Computed volume per atom and density for a set of crystals of two elements

For 9 crystals of two elements we collect here the volume per atom and density, obtained from calculations with PBE in the unnamed plane-wave code. Only the mean atomic mass is not a calculated quantity here. It is determined by the chemical formula.

| crystal | mean atomic mass (u) | volume per atom (Å³) | density (g/cm³) |
|---|---|---|---|
| GaIr5 (P-3m1) | 172 | 14.5 | 19.70 |
| CdIr (P6/mmm) | 152 | 20.2 | 12.53 |
| Ru2Pb (P6/mmm) | 136 | 17.8 | 12.75 |
| SnTe2 (rutile) | 125 | 36.8 | 5.63 |
| Rh4Ir (I4/m) | 121 | 14.1 | 14.20 |
| GeSb2 (P6/mmm) | 105 | 25.8 | 6.77 |
| SbAs2 (P6/mmm) | 91 | 40.1 | 3.75 |
| CsAs3 (Cu3Au type) | 89 | 26.2 | 5.67 |
| Rb2Ge3 (I4_132) | 78 | 33.7 | 3.83 |

The volume per atom is largest for SbAs2 (40.1 Å³) and smallest for Rh4Ir (14.1 Å³). On the whole, the volume per atom is smaller in crystals whose density is higher, although not in every case. The tendency breaks down for GaIr5 and Rh4Ir: GaIr5 has the higher density of the two (19.70 g/cm³ against 14.20 g/cm³), yet its volume per atom (14.5 Å³) is larger than that of Rh4Ir (14.1 Å³). The mean atomic mass explains the result. It is 172 u for GaIr5 and 121 u for Rh4Ir, and this difference more than makes up for the larger volume per atom of GaIr5, so GaIr5 has the higher density. Although SnTe2 and CsAs3 share nearly the same density (5.63 g/cm³ versus 5.67 g/cm³), they differ clearly in volume per atom, at 36.8 Å³ and 26.2 Å³.